**A table of formation energy and mean nearest-neighbour distance for crystals of space group Cmmm that contain nickel**

For 9 crystals of space group Cmmm that contain nickel, formation energy and mean nearest-neighbour distance were computed with VASP at the r2SCAN level and are collected below. Mean atomic masses follow directly from the chemical formulae and were not computed.

```
crystal      formation energy (eV/atom)  mean atomic mass (u)  mean nearest-neighbour distance (Å)
Al6NiRh2Ru3                     −0.9034                    61                                 2.55
In3CoNi2                        −0.0962                    87                                 2.59
NiIr2RuSi8                      −0.4232                    64                                 2.38
Co2NiRuSi8                      −0.3754                    42                                 2.31
CoNi4PdSi12                     −0.3357                    41                                 2.33
LaNi2Pd3                        −0.4736                    96                                 2.64
Al6Co2NiRu3                     −0.6691                    53                                 2.51
Fe2Ni9Pt                        −0.0964                    70                                 2.47
NiIr                             0.2413                   125                                 2.53
```

We find the smallest mean nearest-neighbour distance for Co2NiRuSi8, 2.31 Å, and the largest for LaNi2Pd3, 2.64 Å. Where the mean nearest-neighbour distance is larger, the mean atomic mass is usually higher too. This does not hold for Al6NiRh2Ru3 and Fe2Ni9Pt: Al6NiRh2Ru3 has the larger mean nearest-neighbour distance (2.55 Å against 2.47 Å), but its mean atomic mass is lower (61 u against 70 u).